Each of the 9 crystals of the CsCl type in the table has been treated with WC in SIESTA, and the lattice parameter a and maximum atomic spin moment given there are the results of these calculations.

```
crystal   a (Å)  max. spin moment of an atom (μB)
TiAg     3.2383                             0.919
TiAu     3.2256                             0.782
MnPd     3.0649                             3.793
FePt     3.0235                             3.036
CoW      2.9805                             1.345
FeRh     2.9781                             3.176
TiCo     2.9404                             0.699
FeCo     2.8148                             2.765
CoCu     2.7993                             1.440
```

Ordering the crystals by maximum atomic spin moment does not bring any clear order into their values of lattice parameter a. The 3 crystals that contain titanium have a mean maximum atomic spin moment of 0.800 μB, compared with 2.593 μB for the rest.